Table of density of states near the Fermi level and work function, calculated with rev-vdW-DF2 in CP2K, covering 11 films that contain tungsten. Geometries: taken from a prior relaxation with r2SCAN.

```json
[
  {"crystal": "TaW(010)", "crystal structure": "P2/m", "film": "6.8 Å", "DOS within 0.2 eV of the Fermi level (states/eV per atom)": 0.939, "work function (eV)": 4.973},
  {"crystal": "TaWMo(100)", "crystal structure": "Fmm2", "film": "4.8 Å", "DOS within 0.2 eV of the Fermi level (states/eV per atom)": 1.388, "work function (eV)": 4.187},
  {"crystal": "TaWN2(11-20)", "crystal structure": "P-6m2", "film": "5.8 Å", "DOS within 0.2 eV of the Fermi level (states/eV per atom)": 0.536, "work function (eV)": 4.770},
  {"crystal": "WMo2C3(010)", "crystal structure": "Cm", "film": "8.7 Å", "DOS within 0.2 eV of the Fermi level (states/eV per atom)": 0.422, "work function (eV)": 4.475},
  {"crystal": "TiW(100)", "crystal structure": "Cmmm", "film": "11.0 Å", "DOS within 0.2 eV of the Fermi level (states/eV per atom)": 1.285, "work function (eV)": 3.762},
  {"crystal": "RhW(100)", "crystal structure": "Pmma", "film": "13.2 Å", "DOS within 0.2 eV of the Fermi level (states/eV per atom)": 0.748, "work function (eV)": 5.099},
  {"crystal": "WMo5(100)", "crystal structure": "C2/m", "film": "15.4 Å", "DOS within 0.2 eV of the Fermi level (states/eV per atom)": 0.666, "work function (eV)": 4.418},
  {"crystal": "Ta5RuW4(110)", "crystal structure": "P4/mmm", "film": "4.5 Å", "DOS within 0.2 eV of the Fermi level (states/eV per atom)": 1.318, "work function (eV)": 4.881},
  {"crystal": "WMoN2(11-20)", "crystal structure": "P-6m2", "film": "5.7 Å", "DOS within 0.2 eV of the Fermi level (states/eV per atom)": 0.421, "work function (eV)": 4.682},
  {"crystal": "Ir3W(0001)", "crystal structure": "P6_3/mmc", "film": "8.8 Å", "DOS within 0.2 eV of the Fermi level (states/eV per atom)": 0.740, "work function (eV)": 5.642},
  {"crystal": "W2MoSi4Ge2(100)", "crystal structure": "Fmm2", "film": "6.9 Å", "DOS within 0.2 eV of the Fermi level (states/eV per atom)": 0.665, "work function (eV)": 4.551}
]
```

Of all entries, TaWMo(100) shows the highest density of states near the Fermi level (1.388 states/eV per atom) and WMoN2(11-20) the lowest (0.421 states/eV per atom). Between the work function and the density of states near the Fermi level there is no clear connection in this set. For the 4 entries that contain tantalum, the mean density of states near the Fermi level comes to 1.045 states/eV per atom, against 0.707 states/eV per atom for the others.